# Calculated values of ionisation energy, electron affinity and band gap: sheets that contain antimony

For each of the 7 sheets that contain antimony below, the ionisation energy, electron affinity and band gap were calculated with LDA, using CP2K 2026.2. The crystal structures were relaxed beforehand with r2SCAN+D3(BJ).

```
crystal,form,ionisation energy (eV),electron affinity (eV),band gap (eV)
SbBr3,3 layers,7.006,4.36,2.65
Bi3SbTe6,single layer,5.430,4.64,0.79
BiSb5Te9,single layer,5.252,4.58,0.67
Bi2Sb2Te5Se,single layer,5.397,4.73,0.67
Bi5SbTe9,2 layers,5.315,4.73,0.58
Sb6Te7Se2,2 layers,5.164,4.71,0.46
In2Bi2Sb2Te9,single layer,5.342,4.96,0.38
```

Crystals with a larger electron affinity generally have a smaller band gap, though not without exception. Bi2Sb2Te5Se and Sb6Te7Se2 run against this trend. The electron affinity of Bi2Sb2Te5Se is larger (4.73 eV versus 4.71 eV), while its band gap is larger (0.67 eV versus 0.46 eV).